A survey of crystals of the CdI2 type that contain iridium by calculated lattice parameter a and density

Calculations with PET-OMat-S in UPET 0.3.1 supply the lattice parameter a and density of the 6 crystals of the CdI2 type that contain iridium gathered in the following table. The mean atomic mass in the table is not a result of the calculations but follows from the formula.

```
crystal   a (Å)  density (g/cm³)  mean atomic mass (u)
Cu2Ir    2.6544             13.6                106.44
Ir2Ru    2.7209             18.8                161.84
IrTe2    4.0038              9.8                149.14
CoIr2    2.6981             18.2                147.79
IrRu2    2.7075             15.5                131.45
NiIr2    2.7038             18.2                147.71
```

The lattice parameter a ranges from 2.6544 Å for Cu2Ir to 4.0038 Å for IrTe2. Crystals with a higher mean atomic mass mostly have a larger lattice parameter a as well. An exception appears with CoIr2 and IrRu2. Although CoIr2 has the higher mean atomic mass (147.79 u against 131.45 u), its lattice parameter a of 2.6981 Å is smaller than the 2.7075 Å of IrRu2. IrTe2 and CoIr2 have nearly the same mean atomic mass (149.14 u and 147.79 u) but clearly different lattice parameters a (4.0038 Å and 2.6981 Å).